# Calculated maximum shift of a host atom and defect formation energy of lithium interstitials

The values in the table below are the maximum shift of a host atom and defect formation energy of 11 lithium interstitials, calculated with r2SCAN using VASP.

| crystal | crystal structure | defect | max. shift of a host atom (Å) | defect formation energy (eV) |
|---|---|---|---|---|
| Al2Ru | Fddd | Li interstitial, cell of 25 atoms | 0.330 | 4.730 |
| YSc5N6 | P-3m1 | Li interstitial, cell of 37 atoms | 0.214 | 2.322 |
| Si | diamond | Li interstitial, cell of 55 atoms | 0.076 | 0.353 |
| ScAl2InN4 | P3m1 | Li interstitial, cell of 33 atoms | 0.106 | 1.467 |
| AlF3 | ReO3 type | Li interstitial, cell of 33 atoms | 0.060 | 2.765 |
| BSbO4 | I-4 | Li interstitial, cell of 25 atoms | 0.764 | -2.757 |
| Si5C3 | P3m1 | Li interstitial, cell of 33 atoms | 0.453 | 0.624 |
| ScAs | rock salt | Li interstitial, cell of 33 atoms | 0.199 | 0.581 |
| YScTa2O8 | P2 | Li interstitial, cell of 25 atoms | 0.117 | 0.784 |
| Zr3N4 | I-43d | Li interstitial, cell of 29 atoms | 0.239 | 0.931 |
| MgH2 | Pbcn | Li interstitial, cell of 25 atoms | 0.254 | 1.647 |

As far as this table goes, the defect formation energy shows no clear dependence on the maximum shift of a host atom. The Li interstitial in BSbO4 comes out with the largest maximum shift of a host atom in the table (0.764 Å), and the Li interstitial in AlF3 with the smallest maximum shift of a host atom (0.060 Å).

Each defect is neutral, and its energy is for atoms exchanged with the pure elements.